The values in the table are computed ones: the volume per atom and density of 9 crystals that contain silver, from PBEsol runs in VASP. The mean atomic mass in the table is not a result of the calculations but follows directly from the formula.

```
crystal,structure,volume per atom (Å³),density (g/cm³),mean atomic mass (u)
AgIr,R-3m,15.1,16.48,150.0
ZnAgAuGeTe4,P2,29.5,6.72,119.2
Ba6AgBiN2,P-6m2,32.4,6.00,116.9
Ga2Ag2Te3Se,Fmm2,24.0,7.06,102.1
Ag2O,antifluorite,15.0,8.53,77.2
AlAg,P2/m,16.2,6.92,67.4
InAgO2,P3m1,16.1,6.58,63.7
Al8Ni6CuAg,Cmmm,12.4,6.21,46.2
Li3Ag3H5Br,P3m1,11.4,5.23,35.8
```

Among these crystals, Li3Ag3H5Br has the smallest volume per atom, 11.4 Å³, while Ba6AgBiN2 has the largest volume per atom, 32.4 Å³. A higher mean atomic mass is usually found in the crystals with a larger volume per atom, although not in every case. The tendency does not hold for Ga2Ag2Te3Se and AgIr. The volume per atom of Ga2Ag2Te3Se is larger, 24.0 Å³ compared with 15.1 Å³, but its mean atomic mass, 102.1 u, is lower than that of AgIr, 150.0 u. We see the same kind of deviation for InAgO2 relative to Ag2O. Its volume per atom is larger (16.1 Å³, compared with 15.0 Å³ for Ag2O), and still its mean atomic mass is lower, at 63.7 u as opposed to 77.2 u. The volume per atom of AgIr (15.1 Å³) is very close to that of Ag2O (15.0 Å³), while the mean atomic mass is clearly different: 150.0 u for AgIr and 77.2 u for Ag2O.